Minimum optical phonon frequency, density and maximum zone-centre phonon frequency without LO shift across crystals that contain nitrogen

The table below lists the minimum optical phonon frequency, density and maximum zone-centre phonon frequency without LO shift of 12 crystals that contain nitrogen, calculated with PBEsol in VASP 6.6.1.

```
crystal    structure  min. optical phonon at Γ (cm⁻¹)  density (g/cm³)  max. phonon at Γ, no LO shift (cm⁻¹)
SrCaNF           R3m                              124              4.0                                 452.9
Y2ScAlN4       P-42m                              131              4.3                                 601.1
ZrZnAl2N4         Pm                              129              4.6                                 745.1
ZnSiN2           R3m                              163              4.8                                 999.0
Y2Al3N5         Immm                             -247              5.0                                 733.3
In2PN         Pmc2_1                               58              5.7                                 511.6
Zr3N4          Fd-3m                               80              5.8                                 775.5
Zr3CN            R-3                              137              6.8                                 573.7
Zn3SbN         Pm-3m                              -53              7.3                                 337.3
Nb2VCN2        P-6m2                              164              7.6                                 695.0
ScGaIn4N6       C2/m                               64              7.7                                 593.2
TaNbN2         P-3m1                              180             11.8                                 564.6
```

Of the crystals in the table, TaNbN2 has the highest density, 11.8 g/cm³, and SrCaNF the lowest, 4.0 g/cm³. Setting the density beside the maximum zone-centre phonon frequency without LO shift, we see no recognizable trend in the values of this table. Splitting the table into the 3 crystals that contain aluminium and those that do not, we find mean values of the density of 4.6 g/cm³ and 6.8 g/cm³ respectively.

In the table of phonon frequencies, a negative entry should be read as an imaginary frequency, and an imaginary frequency tells us that the structure is not stable in this form.